# Crystals that contain niobium: calculated formation energy, shear modulus and maximum zone-centre phonon frequency without LO shift

The table below lists the formation energy, shear modulus and maximum zone-centre phonon frequency without LO shift of 10 crystals that contain niobium, calculated with PET-OMat-S in UPET 0.3.1.

| crystal | formation energy (eV/atom) | shear modulus (GPa) | max. phonon at Γ, no LO shift (cm⁻¹) |
|---|---|---|---|
| TaNb2C3 (Immm) | -0.567 | 167.09 | 608.70 |
| TaNbCo4 (P-6m2) | -0.185 | 97.93 | 356.37 |
| NbCo2 (cubic Laves) | -0.153 | 111.33 | 354.90 |
| TaNbRe2 (C2/m) | -0.172 | 111.08 | 257.75 |
| HfNbSi2 (Pmmm) | -0.389 | 58.84 | 370.95 |
| TiNbS4 (P2_1/c) | -1.011 | 48.00 | 401.94 |
| Nb3GeN (Cmcm) | -0.739 | 85.31 | 595.65 |
| NbSiP (P4/nmm) | -0.679 | 108.56 | 439.70 |
| Nb2VMoSi8 (P4/mmm) | -0.429 | 120.13 | 389.13 |
| Ti3Nb2VN6 (Amm2) | -1.367 | 138.15 | 688.40 |

- A crystal with a higher formation energy usually has a lower maximum zone-centre phonon frequency without LO shift, with some exceptions.
- One counterexample is TaNb2C3, whose formation energy of -0.567 eV/atom is higher than that of TiNbS4 (-1.011 eV/atom). Its maximum zone-centre phonon frequency without LO shift of 608.70 cm⁻¹ is nevertheless higher than the 401.94 cm⁻¹ found for TiNbS4.
- With 688.40 cm⁻¹, the maximum zone-centre phonon frequency without LO shift of Ti3Nb2VN6 is the highest in the table. That of TaNbRe2, 257.75 cm⁻¹, is the lowest.